The table lists the density, net spin moment per atom and degree of spin polarisation near the Fermi level of 6 crystals of space group P-4m2. All values were calculated with PBEsol in the unnamed code.

| crystal | density (g/cm³) | net moment per atom (μB) | degree of spin polarisation (%) |
|---|---|---|---|
| TiNbO4 | 5.64 | 0.1 | 84 |
| Co2CuAg3Sn2 | 10.09 | 0.2 | 32 |
| FeNi3PtIr3 | 16.65 | 0.4 | 4 |
| FeCo3Ni3Pt | 11.23 | 1.2 | 61 |
| Fe2Co3Pt3 | 14.41 | 1.5 | 43 |
| Fe2Co3Ni3 | 9.11 | 1.5 | 50 |

The density ranges from 5.64 g/cm³ for TiNbO4 to 16.65 g/cm³ for FeNi3PtIr3. When the crystals are compared, a higher density is usually matched by a lower degree of spin polarisation near the Fermi level. Against this tendency, the degree of spin polarisation near the Fermi level of FeCo3Ni3Pt (61 %) is higher than that of Co2CuAg3Sn2 (32 %), although FeCo3Ni3Pt has a higher density (11.23 g/cm³ against 10.09 g/cm³). The crystals that contain platinum number 3. A mean density of 14.10 g/cm³ is found for them, against 8.28 g/cm³ for the rest.